# Crystals of space group P4/mmm that contain sulfur: lattice parameter a and minimum direct gap

The table lists lattice parameter a and minimum direct gap for 8 crystals of space group P4/mmm that contain sulfur, calculated at the PBE level with SIESTA 5.4.2.

<table>
<tr><th>crystal</th><th>a (Å)</th><th>minimum direct gap (eV)</th></tr>
<tr><td>KLaHf2S6</td><td>4.972</td><td>0.89</td></tr>
<tr><td>Pb2TeS</td><td>4.494</td><td>0.25</td></tr>
<tr><td>Sr2SO</td><td>4.040</td><td>2.20</td></tr>
<tr><td>NaNbSO2</td><td>3.954</td><td>0.86</td></tr>
<tr><td>NaTaSO2</td><td>3.949</td><td>1.33</td></tr>
<tr><td>Mg2SeS</td><td>3.832</td><td>2.23</td></tr>
<tr><td>MgCdS2</td><td>3.823</td><td>1.33</td></tr>
<tr><td>Ca2SO</td><td>3.785</td><td>2.29</td></tr>
</table>

Where the minimum direct gap is larger, the lattice parameter a is usually smaller. Sr2SO and NaTaSO2 run against this trend. The minimum direct gap of Sr2SO is larger (2.20 eV against 1.33 eV), but its lattice parameter a is larger (4.040 Å against 3.949 Å). KLaHf2S6 has the largest lattice parameter a (4.972 Å), Ca2SO the smallest (3.785 Å).